Net spin moment per atom and mean nearest-neighbour distance of crystals of space group P-1 that contain oxygen

The table below lists net spin moment per atom and mean nearest-neighbour distance for 10 crystals of space group P-1 that contain oxygen, calculated with PBEsol in the unnamed plane-wave code.

```
crystal,net moment per atom (μB),mean nearest-neighbour distance (Å)
Zn2CuAs2O8,0.08,1.755
MgMnW2O8,0.42,1.881
V5O9,0.50,1.869
Na2LiNi3O6,0.25,1.967
TiVMo2O8,0.05,1.951
CrCoPt2O4,0.00,1.931
Ta2NiO6,0.22,1.848
Nb2NiO6,0.22,1.842
NiP2O6,0.22,1.568
V2CuO6,0.11,1.731
```

Among these crystals the net spin moment per atom is largest for V5O9 (0.50 μB) and smallest for CrCoPt2O4 (0.00 μB). In this table the mean nearest-neighbour distance and the net spin moment per atom show no clear relation.